For 7 crystals that contain copper, the Fermi velocity and mean nearest-neighbour distance were calculated with r2SCAN+D4, using VASP 6.6.1, and the results are collected in the table.

```
crystal,structure,mean Fermi velocity (×10⁵ m/s),mean nearest-neighbour distance (Å)
CuAu3,Cu3Au type,8.925,2.83
Al3Cu,Cu3Au type,12.479,2.74
LaCu2,P6/mmm,5.706,2.70
Al3Cu,C2/m,11.424,2.65
Al3Cu,P4/mmm,10.578,2.62
Al2Cu,antifluorite,11.887,2.47
Cu2O,antifluorite,1.089,2.20
```

In these data the mean nearest-neighbour distance does not follow the Fermi velocity in any evident way.